## Computed values for crystals of space group P6_3/mmc that contain phosphorus: volume per atom, minimum optical phonon frequency and maximum zone-centre phonon frequency without LO shift

This table gives 8 crystals of space group P6_3/mmc that contain phosphorus and their volume per atom, minimum optical phonon frequency and maximum zone-centre phonon frequency without LO shift. All values come from r2SCAN calculations run in the unnamed code.

| crystal | volume per atom (Å³) | min. optical phonon at Γ (cm⁻¹) | max. phonon at Γ, no LO shift (cm⁻¹) |
|---|---|---|---|
| SrCuP | 20.694 | 97.4 | 262.91 |
| CaCuP | 18.324 | 102.0 | 300.78 |
| NiMoP2 | 13.380 | 119.7 | 394.11 |
| Li2AuP | 15.281 | 34.9 | 433.16 |
| MoP | 14.441 | 119.3 | 449.33 |
| Li3P | 14.629 | 132.4 | 492.74 |
| Nb2PC | 13.662 | 121.8 | 602.24 |
| Ba3BPO3 | 22.415 | 46.4 | 1201.57 |

The volume per atom and the minimum optical phonon frequency tend to move in opposite directions. A larger volume per atom usually goes with a lower minimum optical phonon frequency. SrCuP and Li2AuP are an exception. SrCuP has the larger volume per atom (20.694 Å³ against 15.281 Å³). Yet its minimum optical phonon frequency is higher, at 97.4 cm⁻¹ against 34.9 cm⁻¹. The volume per atom ranges from 13.380 Å³ for NiMoP2 to 22.415 Å³ for Ba3BPO3.